## Calculated band gap, volume per atom and formation energy for crystals of space group P4/mmm that contain fluorine

Table of band gap, volume per atom and formation energy, calculated with PBEsol in VASP, covering 16 crystals of space group P4/mmm that contain fluorine.

| crystal | band gap (eV) | volume per atom (Å³) | formation energy (eV/atom) |
|---|---|---|---|
| TaTeF2 | 0.0 | 21.9 | -1.67 |
| GaH2F | 0.0 | 11.4 | -0.70 |
| TaSF2 | 0.0 | 19.1 | -2.01 |
| Nb4TlO5F | 0.0 | 13.2 | -2.23 |
| RbNb4O5F | 0.0 | 13.2 | -2.44 |
| AlSnS2F | 0.0 | 16.7 | -1.36 |
| NbSe2F | 0.0 | 24.9 | -1.12 |
| InH2F | 0.0 | 15.2 | -0.62 |
| TaNbO4F2 | 1.2 | 15.1 | -2.86 |
| AlH2F | 1.9 | 10.5 | -1.16 |
| Rb2BaZnF6 | 3.9 | 20.4 | -2.81 |
| K2CaZnF6 | 4.6 | 15.3 | -2.99 |
| Rb2CaZnF6 | 4.7 | 15.8 | -3.00 |
| CsKF2 | 5.0 | 23.3 | -2.65 |
| RbNaMgF4 | 5.0 | 16.9 | -2.89 |
| K2AlF5 | 6.6 | 16.1 | -3.27 |

In this table the band gap and the volume per atom show no clear relation. Replacing one element by the next one down its group raises the volume per atom each time: AlH2F 10.5 Å³, GaH2F 11.4 Å³, InH2F 15.2 Å³.

Not all of these crystals need be possible to make. The calculations do not settle that, and some exist only on paper.